## Calculated ionisation energy, band gap and electron affinity of sheets that contain sulfur

For each of 7 sheets that contain sulfur, the ionisation energy, band gap and electron affinity given in the table were obtained from rev-vdW-DF2 calculations carried out with CP2K. The calculations were performed on structures that had been relaxed with r2SCAN+D3(BJ) beforehand.

| crystal | form | ionisation energy (eV) | band gap (eV) | electron affinity (eV) |
|---|---|---|---|---|
| HfSn3S8 | 2 layers | 7.068 | 0.86 | 6.2 |
| Hf4TiSnS12 | single layer | 6.606 | 0.54 | 6.1 |
| ZrHf3Se3S5 | single layer | 6.146 | 0.79 | 5.4 |
| HfS2 | 3 layers | 6.575 | 1.27 | 5.3 |
| Ga3In3Se4S2 | 2 layers | 5.699 | 1.19 | 4.5 |
| MoSeS | single layer | 5.758 | 1.55 | 4.2 |
| GaInSeS | 2 layers | 5.533 | 1.52 | 4.0 |

Among the crystals in the table, HfSn3S8 has the highest ionisation energy, at 7.068 eV, and GaInSeS has the lowest ionisation energy, at 5.533 eV. For most pairs of crystals in the table, the one with the higher ionisation energy also has the larger electron affinity. One departure from the trend concerns HfS2 and ZrHf3Se3S5. With 6.575 eV against 6.146 eV, HfS2 has the higher ionisation energy, but its electron affinity (5.3 eV) is smaller than that of ZrHf3Se3S5 (5.4 eV). Averaged over the 4 crystals that contain selenium, the ionisation energy is 5.784 eV. The remaining crystals average 6.750 eV.